Computed values of lattice parameter a and formation energy for crystals of space group P31m that contain oxygen

The table below lists the lattice parameter a and formation energy of 8 crystals of space group P31m that contain oxygen, as I calculated them with SevenNet-l3i5 in SevenNet. The column with the mean atomic mass is taken from the formula, not from the calculations.

\begin{tabular}{lrrr}
\hline
crystal & mean atomic mass (u) & a (Å) & formation energy (eV/atom) \\
\hline
Mg5ZnO6 & 23.57 & 5.737 & -2.430 \\
K6SO5 & 28.89 & 7.363 & -1.046 \\
MgZn5O6 & 37.27 & 5.699 & -1.641 \\
K3As5O9 & 37.41 & 8.452 & -1.440 \\
Rb3As5O9 & 45.59 & 8.520 & -1.441 \\
Cs3As5O9 & 53.96 & 8.780 & -1.457 \\
ZnCd5O6 & 60.29 & 6.260 & -1.078 \\
Tl3As5O9 & 66.57 & 8.790 & -1.109 \\
\hline
\end{tabular}

The lattice parameter a of Tl3As5O9, 8.790 Å, is the largest in the table, and that of MgZn5O6, 5.699 Å, is the smallest. Crystals with a higher mean atomic mass mostly have a larger lattice parameter a as well. One deviation concerns ZnCd5O6 and K3As5O9: with 60.29 u against 37.41 u, ZnCd5O6 has the higher mean atomic mass, yet its lattice parameter a, 6.260 Å, is smaller than the 8.452 Å of K3As5O9. I would point to MgZn5O6 and K3As5O9, whose mean atomic mass is 37.27 u and 37.41 u, nearly the same, while the lattice parameter a is 5.699 Å for MgZn5O6 and 8.452 Å for K3As5O9.